For 12 crystals of two elements, the elastic constant C12, formation energy and shear modulus were calculated with PET-OMat-S using UPET, and the results are collected in the following table.

| crystal | structure | C12 (GPa) | formation energy (eV/atom) | shear modulus (GPa) |
|---|---|---|---|---|
| Hf2V | P-3m1 | 72.2 | 0.179 | 41.06 |
| Re5Mo3 | P4/mmm | 250.2 | 0.158 | 95.04 |
| Ni2Ge3 | P-3m1 | 98.4 | -0.083 | 15.53 |
| Al3Co4 | I4/mmm | 131.8 | -0.253 | 72.60 |
| VPt8 | I4/mmm | 164.4 | -0.285 | 71.53 |
| Nb3Ge | Pm-3n | 113.1 | -0.288 | 62.75 |
| Al2Ru | antifluorite | 103.7 | -0.321 | 34.79 |
| ZrPd5 | F-43m | 124.4 | -0.412 | 59.36 |
| AlPd | CsCl type | 130.9 | -0.870 | 50.62 |
| TaN | rock salt | 145.6 | -0.887 | 73.56 |
| ZrC | rock salt | 102.3 | -0.916 | 155.69 |
| BaSe | rock salt | 13.6 | -2.048 | 20.70 |

The elastic constant C12 ranges from 13.6 GPa for BaSe to 250.2 GPa for Re5Mo3. In these crystals, a higher shear modulus generally goes along with a higher elastic constant C12.

Comparing ZrC with VPt8 shows a departure from the tendency: ZrC has the higher shear modulus (155.69 GPa versus 71.53 GPa) but the lower elastic constant C12 (102.3 GPa versus 164.4 GPa). The same kind of departure appears for Nb3Ge and AlPd. The shear modulus is higher for Nb3Ge than for AlPd (62.75 GPa and 50.62 GPa), and yet the elastic constant C12 of Nb3Ge is lower (113.1 GPa, compared with 130.9 GPa).